For 10 single layers, the band gap, ionisation energy, effective electron mass and in-plane Young's modulus were computed with PBEsol. The program used was GPAW. The table summarises the results.

```
crystal,band gap (eV),ionisation energy (eV),electron mass (mₑ),in-plane Young's modulus (N/m)
PbSb2Te4,0.7,5.061,0.1,77
SnBi2Te4,0.7,5.082,0.1,72
CsF,4.5,5.171,0.8,25
BaBi2Te4,1.1,5.710,0.1,57
GeSnS4,0.9,6.475,0.4,79
PbBrF,2.9,7.049,0.4,49
CdBr2,3.3,7.167,0.4,26
InCl3,4.0,8.133,0.8,18
MgCl2,6.0,8.218,0.4,38
CdF2,3.8,8.690,0.5,39
```

The table suggests an inverse connection between in-plane Young's modulus and band gap. Crystals with a higher in-plane Young's modulus usually show a smaller band gap. Not every crystal fits this picture. For MgCl2 the in-plane Young's modulus is 38 N/m, which is higher than the 18 N/m of InCl3, but for InCl3 the band gap is 4.0 eV, and that of MgCl2, 6.0 eV, is larger. Of the crystals in the table, 3 contain tellurium. Their mean in-plane Young's modulus is 69 N/m, whereas the remaining crystals have a mean of 39 N/m.